The values in this table were calculated, not taken from elsewhere: density and elastic constant C12 for 11 crystals of space group F-43m, from SevenNet-0 runs in SevenNet.

| crystal | density (g/cm³) | C12 (GPa) |
|---|---|---|
| Sc2ZnN2F2 | 3.8 | 93.2 |
| TaMnAlCo | 10.0 | 173.1 |
| V4AlTe8 | 5.8 | 11.4 |
| NbMnAlCo | 7.2 | 163.0 |
| VMnAlCo | 6.5 | 142.8 |
| AlNiCuAg | 7.9 | 133.2 |
| Sc4ZnCdO8 | 4.5 | 111.7 |
| AlCoAgRu | 8.5 | 131.6 |
| TaNbMn4 | 10.3 | 180.3 |
| TaNbW2 | 15.6 | 251.9 |
| ZnIn4HgO8 | 7.2 | 106.8 |

Of all the crystals in the table, TaNbW2 came out with the highest elastic constant C12, 251.9 GPa, while V4AlTe8 came out with the lowest elastic constant C12, 11.4 GPa. There was a general tendency for a higher density to go with a higher elastic constant C12. One exception was AlCoAgRu: its density was higher than that of NbMnAlCo (8.5 g/cm³ against 7.2 g/cm³), yet its elastic constant C12 was lower (131.6 GPa against 163.0 GPa).